Listed below are 11 crystals of space group Pa-3 with their volume per atom and density, calculated in UPET at the PET-OMat-S level. The mean atomic mass requires no calculation. It is fixed by the formula.

```
crystal  volume per atom (Å³)  mean atomic mass (u)  density (g/cm³)
SiP2                     15.7                    30              3.2
GaAs                     21.9                    72              5.5
FeTe2                    20.7                   104              8.3
MgS2                     19.3                    29              2.5
ZnSb2                    25.4                   103              6.7
FeSe2                    16.0                    71              7.4
FeS2                     13.0                    40              5.1
AlP                      19.1                    29              2.5
ScHO2                     9.0                    19              3.6
CdSe2                    25.8                    90              5.8
MgSe2                    23.1                    61              4.4
```

In the table, the volume per atom of CdSe2 (25.8 Å³) is the largest, and that of ScHO2 (9.0 Å³) the smallest. In most cases, a larger volume per atom goes with a higher mean atomic mass. Compared with FeS2, MgS2 has a larger volume per atom (19.3 Å³ against 13.0 Å³) but a mean atomic mass that is lower (29 u against 40 u). This pair runs against the tendency. CdSe2 and FeTe2 form another exception. Of the two, CdSe2 has the larger volume per atom, 25.8 Å³ against 20.7 Å³, but its mean atomic mass of 90 u is lower than the 104 u of FeTe2. A similar volume per atom does not imply a similar mean atomic mass: SiP2 has 15.7 Å³ and 30 u, FeSe2 has 16.0 Å³ and 71 u.